Results for crystals that contain germanium: mean nearest-neighbour distance, density of states near the Fermi level and density

Listed below are the mean nearest-neighbour distance, density of states near the Fermi level and density of 17 crystals that contain germanium, as calculated with LDA in SIESTA. The mean atomic mass is taken from the formula of each crystal rather than from the calculations.

```json
[
  {"crystal": "InGeBiTe4 (I-4m2)", "mean nearest-neighbour distance (Å)": 2.97, "DOS within 0.2 eV of the Fermi level (states/eV per atom)": 0.42, "density (g/cm³)": 7.016, "mean atomic mass (u)": 129.5},
  {"crystal": "ScGaGe2Te5 (P3m1)", "mean nearest-neighbour distance (Å)": 2.82, "DOS within 0.2 eV of the Fermi level (states/eV per atom)": 0.34, "density (g/cm³)": 6.219, "mean atomic mass (u)": 99.8},
  {"crystal": "BaGe2 (CdI2 type)", "mean nearest-neighbour distance (Å)": 2.82, "DOS within 0.2 eV of the Fermi level (states/eV per atom)": 0.10, "density (g/cm³)": 5.865, "mean atomic mass (u)": 94.2},
  {"crystal": "Zr2NbGe6 (C222)", "mean nearest-neighbour distance (Å)": 2.70, "DOS within 0.2 eV of the Fermi level (states/eV per atom)": 0.30, "density (g/cm³)": 7.809, "mean atomic mass (u)": 79.0},
  {"crystal": "TaWSi2Ge2 (P4mm)", "mean nearest-neighbour distance (Å)": 2.65, "DOS within 0.2 eV of the Fermi level (states/eV per atom)": 0.24, "density (g/cm³)": 10.896, "mean atomic mass (u)": 94.4},
  {"crystal": "GePbBiAs (R3m)", "mean nearest-neighbour distance (Å)": 2.64, "DOS within 0.2 eV of the Fermi level (states/eV per atom)": 0.32, "density (g/cm³)": 8.413, "mean atomic mass (u)": 140.9},
  {"crystal": "In2W2GeP (Amm2)", "mean nearest-neighbour distance (Å)": 2.58, "DOS within 0.2 eV of the Fermi level (states/eV per atom)": 0.46, "density (g/cm³)": 10.448, "mean atomic mass (u)": 116.8},
  {"crystal": "TiTaV2Ge2 (P4mm)", "mean nearest-neighbour distance (Å)": 2.54, "DOS within 0.2 eV of the Fermi level (states/eV per atom)": 0.44, "density (g/cm³)": 9.076, "mean atomic mass (u)": 79.3},
  {"crystal": "Ti3TaSi3Ge (Pm)", "mean nearest-neighbour distance (Å)": 2.48, "DOS within 0.2 eV of the Fermi level (states/eV per atom)": 0.46, "density (g/cm³)": 6.840, "mean atomic mass (u)": 60.2},
  {"crystal": "Ni2Pd4Ge3 (Amm2)", "mean nearest-neighbour distance (Å)": 2.46, "DOS within 0.2 eV of the Fermi level (states/eV per atom)": 0.35, "density (g/cm³)": 10.434, "mean atomic mass (u)": 84.6},
  {"crystal": "NiPd2PtGe4 (Pm)", "mean nearest-neighbour distance (Å)": 2.43, "DOS within 0.2 eV of the Fermi level (states/eV per atom)": 0.31, "density (g/cm³)": 10.438, "mean atomic mass (u)": 94.6},
  {"crystal": "Si3Ge4Sn (R3m)", "mean nearest-neighbour distance (Å)": 2.42, "DOS within 0.2 eV of the Fermi level (states/eV per atom)": 0.05, "density (g/cm³)": 4.475, "mean atomic mass (u)": 61.7},
  {"crystal": "Si5Ge4Sn (R3m)", "mean nearest-neighbour distance (Å)": 2.41, "DOS within 0.2 eV of the Fermi level (states/eV per atom)": 0.09, "density (g/cm³)": 4.121, "mean atomic mass (u)": 55.0},
  {"crystal": "GeSn4C3 (R3m)", "mean nearest-neighbour distance (Å)": 2.24, "DOS within 0.2 eV of the Fermi level (states/eV per atom)": 0.19, "density (g/cm³)": 6.546, "mean atomic mass (u)": 72.9},
  {"crystal": "ZrSi3Ge2C2 (P3m1)", "mean nearest-neighbour distance (Å)": 2.10, "DOS within 0.2 eV of the Fermi level (states/eV per atom)": 0.31, "density (g/cm³)": 4.822, "mean atomic mass (u)": 43.1},
  {"crystal": "LiAgGeN2 (P-4m2)", "mean nearest-neighbour distance (Å)": 2.01, "DOS within 0.2 eV of the Fermi level (states/eV per atom)": 0.15, "density (g/cm³)": 6.117, "mean atomic mass (u)": 43.1},
  {"crystal": "Si5GeC4 (R3m)", "mean nearest-neighbour distance (Å)": 1.89, "DOS within 0.2 eV of the Fermi level (states/eV per atom)": 0.21, "density (g/cm³)": 3.602, "mean atomic mass (u)": 26.1}
]
```

The mean nearest-neighbour distance is largest for InGeBiTe4 (2.97 Å) and smallest for Si5GeC4 (1.89 Å). In most cases, the crystal with the larger mean nearest-neighbour distance also has the higher mean atomic mass. Zr2NbGe6 and NiPd2PtGe4 go against this tendency. With a mean nearest-neighbour distance of 2.70 Å, Zr2NbGe6 is above NiPd2PtGe4 (2.43 Å), while the mean atomic mass of Zr2NbGe6, 79.0 u, is lower than that of NiPd2PtGe4, 94.6 u. TaWSi2Ge2 has a mean nearest-neighbour distance of 2.65 Å and GePbBiAs one of 2.64 Å, nearly the same. The mean atomic mass, however, comes out as 94.4 u for TaWSi2Ge2 and 140.9 u for GePbBiAs.